## Band gap, electronic permittivity and minimum optical phonon frequency across crystals that contain zinc

Here are 11 crystals that contain zinc with their band gap, electronic permittivity and minimum optical phonon frequency. The values come from r2SCAN calculations run in the unnamed plane-wave code.

```
crystal     structure  band gap (eV)  electronic relative permittivity  min. optical phonon at Γ (cm⁻¹)
MgZnO2          P-4m2          2.516                             3.443                              188
ZnIn2Se4          I-4          1.499                             6.757                               67
ZnGa2GeN4       I-42m          2.093                             5.565                              181
CdZnS2          P-4m2          1.927                             5.501                               70
MgZn4O5          C2/m          2.091                             4.343                              127
Zn3Be2SeS4        R3m          2.689                             5.423                               49
ZnCd3Se2S2       Cmm2          1.365                             6.030                               47
Ba2ZnMoO6       Fm-3m          2.578                             4.923                              120
ZnCu2SiS4      Pmn2_1          1.787                             6.695                               66
ZnBe3SeS3         R3m          2.018                             5.287                               71
ZnIn2SnO6          R3          1.889                             4.367                              113
```

The highest minimum optical phonon frequency here belongs to MgZnO2, at 188 cm⁻¹. The lowest minimum optical phonon frequency belongs to ZnCd3Se2S2, at 47 cm⁻¹. There is a general tendency for the electronic permittivity to be lower where the minimum optical phonon frequency is higher, with some exceptions. ZnGa2GeN4 doesn't fit that tendency. Its minimum optical phonon frequency is higher than that of ZnBe3SeS3 (181 cm⁻¹ against 71 cm⁻¹), yet its electronic permittivity is higher (5.565 against 5.287).